For 15 crystals that contain phosphorus, we calculated maximum zone-centre phonon frequency without LO shift, minimum optical phonon frequency and density with PET-OMAD-S in UPET. The results are in the table.

```json
[
  {"crystal": "Ca2PCl (R-3m)", "max. phonon at Γ, no LO shift (cm⁻¹)": 275.1, "min. optical phonon at Γ (cm⁻¹)": 94, "density (g/cm³)": 2.483},
  {"crystal": "LaNi2P2 (I4/mmm)", "max. phonon at Γ, no LO shift (cm⁻¹)": 307.5, "min. optical phonon at Γ (cm⁻¹)": 78, "density (g/cm³)": 7.082},
  {"crystal": "Cd3Cu3P4 (P-43m)", "max. phonon at Γ, no LO shift (cm⁻¹)": 317.3, "min. optical phonon at Γ (cm⁻¹)": 22, "density (g/cm³)": 5.939},
  {"crystal": "ScAlP2 (R-3m)", "max. phonon at Γ, no LO shift (cm⁻¹)": 322.2, "min. optical phonon at Γ (cm⁻¹)": 179, "density (g/cm³)": 3.250},
  {"crystal": "MgGeAsP (R3m)", "max. phonon at Γ, no LO shift (cm⁻¹)": 336.6, "min. optical phonon at Γ (cm⁻¹)": 57, "density (g/cm³)": 3.572},
  {"crystal": "Ga3SbAsP (Cm)", "max. phonon at Γ, no LO shift (cm⁻¹)": 345.4, "min. optical phonon at Γ (cm⁻¹)": 65, "density (g/cm³)": 5.149},
  {"crystal": "Ga3AsP2 (I-4m2)", "max. phonon at Γ, no LO shift (cm⁻¹)": 353.6, "min. optical phonon at Γ (cm⁻¹)": 78, "density (g/cm³)": 4.574},
  {"crystal": "BaMg2AsP (P4mm)", "max. phonon at Γ, no LO shift (cm⁻¹)": 368.8, "min. optical phonon at Γ (cm⁻¹)": 70, "density (g/cm³)": 3.397},
  {"crystal": "KRh2P2 (I4/mmm)", "max. phonon at Γ, no LO shift (cm⁻¹)": 374.1, "min. optical phonon at Γ (cm⁻¹)": 110, "density (g/cm³)": 5.250},
  {"crystal": "Al3InP4 (P-43m)", "max. phonon at Γ, no LO shift (cm⁻¹)": 420.1, "min. optical phonon at Γ (cm⁻¹)": 83, "density (g/cm³)": 3.076},
  {"crystal": "Al4BiP3 (Amm2)", "max. phonon at Γ, no LO shift (cm⁻¹)": 429.0, "min. optical phonon at Γ (cm⁻¹)": 41, "density (g/cm³)": 3.732},
  {"crystal": "ReP2 (P6_3/mmc)", "max. phonon at Γ, no LO shift (cm⁻¹)": 447.6, "min. optical phonon at Γ (cm⁻¹)": 38, "density (g/cm³)": 9.049},
  {"crystal": "FeP2 (Pnnm)", "max. phonon at Γ, no LO shift (cm⁻¹)": 500.6, "min. optical phonon at Γ (cm⁻¹)": 187, "density (g/cm³)": 5.300},
  {"crystal": "Mn2P (I4/mcm)", "max. phonon at Γ, no LO shift (cm⁻¹)": 548.5, "min. optical phonon at Γ (cm⁻¹)": 200, "density (g/cm³)": 7.444},
  {"crystal": "Al2BAs2P (Imm2)", "max. phonon at Γ, no LO shift (cm⁻¹)": 610.8, "min. optical phonon at Γ (cm⁻¹)": 90, "density (g/cm³)": 3.655}
]
```

In minimum optical phonon frequency, Cd3Cu3P4 sits at the bottom with 22 cm⁻¹. Mn2P sits at the top with 200 cm⁻¹. We see no clear link between the maximum zone-centre phonon frequency without LO shift and the minimum optical phonon frequency here. Cd3Cu3P4 and ScAlP2 match closely in maximum zone-centre phonon frequency without LO shift, at 317.3 cm⁻¹ and 322.2 cm⁻¹. In minimum optical phonon frequency they differ clearly, at 22 cm⁻¹ and 179 cm⁻¹. Some of these crystals exist only on paper. The calculations do not show whether they can all be made.